## Point defects in crystals that contain cobalt: distance to the site's neighbours and change in volume per atom

This table brings together 8 point defects in crystals that contain cobalt and reports their distance to the site's neighbours and change in volume per atom, which we compute with SevenNet-l3i5+D3(BJ) in SevenNet 0.13.0.

```
crystal    crystal structure                                                               defect  mean distance to neighbours (Å)  change in volume (%)
La2MgCoO6                R-3                                           Rh-doped, cell of 40 atoms                             2.00                 2.106
Sr2LiCoN2           P4_2/mnm                                           Mg-doped, cell of 24 atoms                             2.02                 1.014
LiCoO2                  R-3m   Sn-doped, +2% biaxial strain in the (0001) plane, cell of 52 atoms                             2.07                 3.573
CoSi                   P2_13                                                             6.25% Al                             2.56                 1.861
NbCoSn                 I-4m2  Ni-doped, −1.5% biaxial strain in the (001) plane, cell of 24 atoms                             2.56                −0.086
Co4Si3Ge                  R3                                           Al-doped, cell of 32 atoms                             2.60                 2.001
GaCo3SnS2               R-3m                                           Al-doped, cell of 28 atoms                             2.61                −0.367
ZrCoBi          half-Heusler                                           Pb-doped, cell of 24 atoms                             2.69                −0.148
```

The change in volume per atom ranges from −0.367 % for Al-doped GaCo3SnS2 to 3.573 % for Sn-doped LiCoO2. As a rule, the crystals with the larger change in volume per atom show the smaller distance to the site's neighbours. One exception involves Al-doped Co4Si3Ge and Mg-doped Sr2LiCoN2. Although Al-doped Co4Si3Ge has the larger change in volume per atom, with 2.001 % against 1.014 %, its distance to the site's neighbours of 2.60 Å is larger than that of Mg-doped Sr2LiCoN2, 2.02 Å.